Values of density of states near the Fermi level and distance to the site's neighbours are given for 10 point defects in crystals that contain titanium. They were obtained from PBE+D3(BJ) calculations run in VASP.

<table>
<tr><th>crystal</th><th>crystal structure</th><th>defect</th><th>DOS within 0.4 eV of the Fermi level (states/eV per atom)</th><th>mean distance to neighbours (Å)</th></tr>
<tr><td>ZrTiSe4</td><td>P2/m</td><td>Bi-doped, +2.4% biaxial strain in the (100) plane, cell of 24 atoms</td><td>0.221</td><td>2.8600</td></tr>
<tr><td>ZrHfTiSe6</td><td>P3m1</td><td>4.17% Br</td><td>0.251</td><td>2.7575</td></tr>
<tr><td>TiSnSe2S2</td><td>P2/m</td><td>Al-doped, cell of 24 atoms</td><td>0.292</td><td>2.4721</td></tr>
<tr><td>TiPt2Se6</td><td>P-3m1</td><td>P-doped, cell of 36 atoms</td><td>0.307</td><td>2.3824</td></tr>
<tr><td>TiMoSe3S</td><td>P3m1</td><td>Sb-doped, cell of 24 atoms</td><td>0.335</td><td>2.9185</td></tr>
<tr><td>TiMoS4</td><td>P-6m2</td><td>V-doped, cell of 24 atoms</td><td>0.389</td><td>2.3626</td></tr>
<tr><td>TiSnSe4</td><td>P-3m1</td><td>25% Bi</td><td>0.456</td><td>3.2927</td></tr>
<tr><td>TiNbTe2Se2</td><td>Pm</td><td>P-doped, cell of 24 atoms</td><td>0.531</td><td>2.4206</td></tr>
<tr><td>TiMoSe4</td><td>P-6m2</td><td>25% As</td><td>0.657</td><td>2.5300</td></tr>
<tr><td>TiMoTeS3</td><td>P3m1</td><td>8.33% Sb</td><td>0.662</td><td>2.7386</td></tr>
</table>

TiMoTeS3 with 8.33% Sb has the highest density of states near the Fermi level in the table, 0.662 states/eV per atom. The lowest is that of Bi-doped ZrTiSe4, 0.221 states/eV per atom. Sorting by density of states near the Fermi level does not bring the values of distance to the site's neighbours into any recognizable order. Within the table, the 4 crystals that contain molybdenum show a mean density of states near the Fermi level of 0.511 states/eV per atom, compared with 0.343 states/eV per atom for those that do not.